**Density and formation energy for crystals that contain selenium**

Calculations with PET-MAD-S 1.6 in UPET provided the density and formation energy for the 10 crystals that contain selenium in the following table.

| crystal | structure | density (g/cm³) | formation energy (eV/atom) |
|---|---|---|---|
| Li2Bi2Se3S | Imm2 | 6.1 | −0.812 |
| Sn4Te2SeS | Pmm2 | 5.9 | −0.329 |
| Ge7Se5S2 | Immm | 5.3 | −0.143 |
| Zn4SnTe4Se | P4mm | 5.8 | −0.055 |
| Ge4TeSe3 | R3m | 5.4 | −0.122 |
| Cs2SiSe4 | C2/m | 4.0 | −1.050 |
| Sn4Se3S | Pmmm | 5.8 | −0.415 |
| CdHgPbTe2Se | Cm | 7.0 | −0.428 |
| Li2GeSe2S | Cc | 3.4 | −0.941 |
| Pb2TeSe | Cm | 8.0 | −0.595 |

Sorting the entries by density gives no recognizable pattern in the formation energy. For density, the extremes are Pb2TeSe with 8.0 g/cm³ and Li2GeSe2S with 3.4 g/cm³.